The table below lists the effective electron mass and band gap of 14 crystals that contain strontium, all of which I calculated with PBEsol in the unnamed plane-wave code. The band gaps from PBEsol tend to be smaller than measured band gaps.

```
crystal	structure	electron mass (mₑ)	band gap (eV)
CsSrF3	cubic perovskite	0.456	6.3
CsSrCl3	cubic perovskite	0.407	5.0
Sr3Nb2O8	R-3m	0.435	4.2
CsSrI3	cubic perovskite	0.326	3.6
SrMgO2	Cmcm	0.351	3.6
Ba3SrTa2O9	P-3m1	0.681	3.5
Sr2ZrHfO6	Fm-3m	0.478	3.5
BaSrZr2O6	Fm-3m	0.485	3.2
SrSc2HfO6	R32	0.509	2.9
BaSrHfSnO6	P4/nmm	0.311	2.6
SrTiO3	I4/mcm	0.588	2.0
SrCaTiPbO6	I-4	0.415	1.8
SrCa3Ti2Pb2O12	P-4	0.413	1.7
SrMg2AsP	P4mm	0.345	1.5
```

Sorting the crystals by effective electron mass brings no clear order into their band gap. The largest effective electron mass in the table belongs to Ba3SrTa2O9 (0.681 mₑ), the smallest to BaSrHfSnO6 (0.311 mₑ). Compare CsSrCl3 and SrCaTiPbO6: similar effective electron mass, 0.407 mₑ and 0.415 mₑ, but distinctly different band gap, 5.0 eV and 1.8 eV.